# Crystals of space group P-3m1, calculated refractive index, maximum zone-centre phonon frequency without LO shift and minimum optical phonon frequency

We ran PBEsol calculations in the unnamed code for 10 crystals of space group P-3m1. The table shows the resulting refractive index, maximum zone-centre phonon frequency without LO shift and minimum optical phonon frequency.

\begin{tabular}{lrrr}
\hline
crystal & long-wavelength refractive index & max. phonon at Γ, no LO shift (cm⁻¹) & min. optical phonon at Γ (cm⁻¹) \\
\hline
MgBe2As2 & 3.288 & 480.9 & 96.7 \\
As2O3 & 3.339 & 481.5 & -225.9 \\
Y2O3 & 2.122 & 502.6 & 139.8 \\
MgBe2P2 & 3.126 & 525.7 & 161.0 \\
MgHfIn2O6 & 2.215 & 665.0 & 64.4 \\
Ba2SrTi3O9 & 2.568 & 767.1 & -151.1 \\
Ba3HfTi2O9 & 2.433 & 776.8 & -56.0 \\
Ba3Zr2TiO9 & 2.327 & 781.8 & 82.4 \\
MgBe2N2 & 2.169 & 793.9 & 323.4 \\
K3NaTe2O8 & 1.666 & 818.1 & -50.0 \\
\hline
\end{tabular}

The refractive index ranges from 1.666 for K3NaTe2O8 to 3.339 for As2O3. Where the refractive index is higher, the maximum zone-centre phonon frequency without LO shift is usually lower. The tendency does not hold for Ba3HfTi2O9 compared with Y2O3. Ba3HfTi2O9 has the higher refractive index, 2.433 against 2.122. Its maximum zone-centre phonon frequency without LO shift of 776.8 cm⁻¹ is still higher than the 502.6 cm⁻¹ of Y2O3.

A negative frequency in the table below is an imaginary one. Its presence tells us the structure cannot stay in this form.